We calculated the density of states near the Fermi level, change in volume per atom, substitution energy and distance to the site's neighbours of 9 point defects in crystals that contain mercury with r2SCAN in the unnamed code. The table collects the results.

```
crystal     crystal structure                                                              defect  DOS within 0.4 eV of the Fermi level (states/eV per atom)  change in volume (%)  substitution energy (eV)  mean distance to neighbours (Å)
HgPt2Se3                P-3m1                                          Li-doped, cell of 36 atoms                                                      0.241                -0.236                       0.3                            2.563
SrHg                CsCl type                                          In-doped, cell of 32 atoms                                                      0.641                 0.538                       0.1                            3.472
Ag5HgSn2                   Pm                                          As-doped, cell of 32 atoms                                                      0.260                -0.594                       0.3                            3.019
Ac4LiHgGe2               R-3m                                          Mg-doped, cell of 32 atoms                                                      0.799                -0.032                       1.2                            3.438
Cd5HgO6                  C2/m                                          Ga-doped, cell of 36 atoms                                                      0.038                -0.848                      -1.3                            2.071
KHg2                     Imma                                          Na-doped, cell of 24 atoms                                                      0.442                -2.458                       0.2                            3.750
LaHg                   P4/mmm   Ga-doped, +3% biaxial strain in the (001) plane, cell of 32 atoms                                                      1.051                -0.384                      -0.1                            3.568
HgPt5P                 P4/mmm                                          Ir-doped, cell of 28 atoms                                                      0.509                -0.245                       1.2                            2.869
LaHg2                  P6/mmm  Sr-doped, −3% biaxial strain in the (0001) plane, cell of 36 atoms                                                      0.702                 0.865                       0.0                            3.530
```

Among these crystals, Ga-doped LaHg has the highest density of states near the Fermi level, at 1.051 states/eV per atom, and Ga-doped Cd5HgO6 the lowest density of states near the Fermi level, at 0.038 states/eV per atom. Crystals with a higher density of states near the Fermi level tend to have a larger distance to the site's neighbours. Against this tendency, Mg-doped Ac4LiHgGe2 has a higher density of states near the Fermi level than Na-doped KHg2 (0.799 states/eV per atom and 0.442 states/eV per atom) and still a smaller distance to the site's neighbours (3.438 Å and 3.750 Å). All defects are neutral. Their energies are given for exchange of atoms with the pure elements.